Computed density and volume per atom for a set of crystals that contain phosphorus

The table below lists the density and volume per atom of 15 crystals that contain phosphorus, all calculated with PET-MAD-S 1.6 in UPET.

\begin{tabular}{lrr}
\hline
crystal & density (g/cm³) & volume per atom (Å³) \\
\hline
AlBPN (Cm) & 2.9 & 11.866 \\
Al2InP3 (P3m1) & 3.3 & 22.185 \\
BP (rock salt) & 3.6 & 9.651 \\
MgInP2C2 (Pmm2) & 3.7 & 17.058 \\
Al2Ga2AsP2N (Pm) & 3.9 & 18.458 \\
AlGa2InP4 (R3m) & 3.9 & 21.646 \\
AlGaSbP (Cm) & 4.2 & 24.493 \\
Ga2AsP (C2) & 4.7 & 21.487 \\
Ga4AsP2N (R3m) & 4.8 & 18.514 \\
Li4Zn4Sb3P (P-43m) & 4.8 & 19.664 \\
InBAsP (Pmn2\_1) & 5.1 & 18.849 \\
SiPbP2 (I-42d) & 5.4 & 22.894 \\
RbWP2F (P4/mmm) & 5.9 & 19.781 \\
RuP (Pnma) & 8.1 & 13.578 \\
Cr3Ru3P2 (Pm) & 8.6 & 12.623 \\
\hline
\end{tabular}

Knowing the density of a crystal here tells us little about its volume per atom, since the two do not appear to be related in any clear way. The density of a crystal follows directly from two numbers: the mean atomic mass and the volume per atom. Dividing the first, in u, by the second, in Å³, and multiplying by 1.6605 gives g/cm³.